The table lists the lattice parameter c and volume per atom of 7 crystals of space group P6_222. We calculate all values with vdW-DF-cx in SIESTA.

```
crystal  c (Å)  volume per atom (Å³)
TaGe2    6.787                16.204
SnO2     6.728                22.560
VSi2     6.372                12.724
CrSi2    6.351                11.823
TiO2     6.285                19.365
GeO2     6.013                16.371
SiO2     5.582                13.874
```

The largest volume per atom we find is that of SnO2, 22.560 Å³, and the smallest volume per atom is that of CrSi2, 11.823 Å³. Sorting the crystals by lattice parameter c does not bring the volume per atom into any clear order. For the volume per atom, we find a mean of 12.807 Å³ among the 3 crystals that contain silicon and a mean of 18.625 Å³ among the others. Here only one element changes, each time to the one below it in the same group, and the volume per atom grows every time (SiO2 13.874 Å³, GeO2 16.371 Å³, SnO2 22.560 Å³).